**Calculated effective electron mass, formation energy and effective hole mass for crystals that contain aluminium**

For 11 crystals that contain aluminium, the effective electron mass, formation energy and effective hole mass given here were computed at the r2SCAN level using VASP 6.6.1.

```
crystal      structure  electron mass (mₑ)  formation energy (eV/atom)  hole mass (mₑ)
ZnAlAsS            R3m                0.20                      −0.806            0.31
Al6Sb5P             Pm                0.22                      −0.298            0.22
Al2GaSbAs2        P3m1                0.08                      −0.407            0.18
Al2Ga6AsP7        P3m1                0.30                      −0.550            0.34
TiAl2Ru          F-43m                0.44                      −0.640            0.59
Al5AuS8          F-43m                0.25                      −1.095            0.94
CsAlS2            C2/c                0.34                      −1.570            1.92
YAlN2             P3m1                0.26                      −1.459            1.81
Sc6Al3GaN10       Amm2                0.27                      −1.657            0.34
AlGa3SbAsP2         Pm                0.14                      −0.408            0.23
LaLuScAlO6          R3                0.77                      −3.570            1.44
```

Crystals with a larger effective hole mass tend to have a lower formation energy, although the trend is not without exceptions. One departure concerns Al5AuS8 and Sc6Al3GaN10. The effective hole mass is 0.94 mₑ for Al5AuS8 and 0.34 mₑ for Sc6Al3GaN10, while the formation energy is −1.095 eV/atom and −1.657 eV/atom respectively, so the formation energy of Al5AuS8 is higher despite the larger effective hole mass. The formation energy is highest for Al6Sb5P and lowest for LaLuScAlO6, with values of −0.298 eV/atom and −3.570 eV/atom respectively. Of the crystals in the table, 3 contain antimony. Their mean formation energy is −0.371 eV/atom, while that of the rest is −1.418 eV/atom.

It should be kept in mind that these calculations do not establish whether each crystal can be made. Some of the crystals exist only on paper.